Below you will find 12 crystals that contain phosphorus. Their mean nearest-neighbour distance, maximum zone-centre phonon frequency without LO shift, minimum optical phonon frequency and formation energy were computed with PET-OMat-S+D3(BJ) in UPET.

```json
[
  {"crystal": "In8As7P", "structure": "R3", "mean nearest-neighbour distance (Å)": 2.62, "max. phonon at Γ, no LO shift (cm⁻¹)": 300.20, "min. optical phonon at Γ (cm⁻¹)": 45.6, "formation energy (eV/atom)": -0.09},
  {"crystal": "AlB5P3N3", "structure": "Amm2", "mean nearest-neighbour distance (Å)": 1.61, "max. phonon at Γ, no LO shift (cm⁻¹)": 1563.80, "min. optical phonon at Γ (cm⁻¹)": -263.1, "formation energy (eV/atom)": -0.13},
  {"crystal": "In4B3P7", "structure": "Cm", "mean nearest-neighbour distance (Å)": 2.16, "max. phonon at Γ, no LO shift (cm⁻¹)": 704.08, "min. optical phonon at Γ (cm⁻¹)": 40.0, "formation energy (eV/atom)": -0.04},
  {"crystal": "Hf4P4C", "structure": "I4/mmm", "mean nearest-neighbour distance (Å)": 2.42, "max. phonon at Γ, no LO shift (cm⁻¹)": 411.41, "min. optical phonon at Γ (cm⁻¹)": 19.2, "formation energy (eV/atom)": -0.48},
  {"crystal": "In3As2P", "structure": "P6_3mc", "mean nearest-neighbour distance (Å)": 2.60, "max. phonon at Γ, no LO shift (cm⁻¹)": 312.41, "min. optical phonon at Γ (cm⁻¹)": 27.2, "formation energy (eV/atom)": -0.16},
  {"crystal": "AlGaSbP", "structure": "R3m", "mean nearest-neighbour distance (Å)": 2.44, "max. phonon at Γ, no LO shift (cm⁻¹)": 386.44, "min. optical phonon at Γ (cm⁻¹)": 62.7, "formation energy (eV/atom)": -0.23},
  {"crystal": "Al5AsP4", "structure": "I-4", "mean nearest-neighbour distance (Å)": 2.37, "max. phonon at Γ, no LO shift (cm⁻¹)": 439.32, "min. optical phonon at Γ (cm⁻¹)": 133.7, "formation energy (eV/atom)": -0.54},
  {"crystal": "Ga3SbAsP", "structure": "Cm", "mean nearest-neighbour distance (Å)": 2.44, "max. phonon at Γ, no LO shift (cm⁻¹)": 346.76, "min. optical phonon at Γ (cm⁻¹)": 43.2, "formation energy (eV/atom)": -0.23},
  {"crystal": "Al6PN5", "structure": "P-6m2", "mean nearest-neighbour distance (Å)": 1.90, "max. phonon at Γ, no LO shift (cm⁻¹)": 1008.40, "min. optical phonon at Γ (cm⁻¹)": -472.8, "formation energy (eV/atom)": -0.33},
  {"crystal": "Ga2InP3", "structure": "C222", "mean nearest-neighbour distance (Å)": 2.40, "max. phonon at Γ, no LO shift (cm⁻¹)": 372.59, "min. optical phonon at Γ (cm⁻¹)": 66.8, "formation energy (eV/atom)": -0.31},
  {"crystal": "AlGa2In2P5", "structure": "R3m", "mean nearest-neighbour distance (Å)": 2.40, "max. phonon at Γ, no LO shift (cm⁻¹)": 444.80, "min. optical phonon at Γ (cm⁻¹)": 40.7, "formation energy (eV/atom)": -0.32},
  {"crystal": "Al4AsP3", "structure": "Amm2", "mean nearest-neighbour distance (Å)": 2.37, "max. phonon at Γ, no LO shift (cm⁻¹)": 434.42, "min. optical phonon at Γ (cm⁻¹)": 77.3, "formation energy (eV/atom)": -0.53}
]
```

The largest mean nearest-neighbour distance in the table belongs to In8As7P (2.62 Å). The smallest mean nearest-neighbour distance belongs to AlB5P3N3 (1.61 Å). On the whole, a larger mean nearest-neighbour distance goes with a lower maximum zone-centre phonon frequency without LO shift in this table. Expect some exceptions. An example that breaks the pattern: AlGa2In2P5 (mean nearest-neighbour distance 2.40 Å, maximum zone-centre phonon frequency without LO shift 444.80 cm⁻¹) and Al4AsP3 (mean nearest-neighbour distance 2.37 Å, maximum zone-centre phonon frequency without LO shift 434.42 cm⁻¹). Although the mean nearest-neighbour distance of AlGa2In2P5 is larger, its maximum zone-centre phonon frequency without LO shift is higher.

In the table below, a negative phonon frequency stands for an imaginary one. An imaginary frequency means the structure is not stable in this form.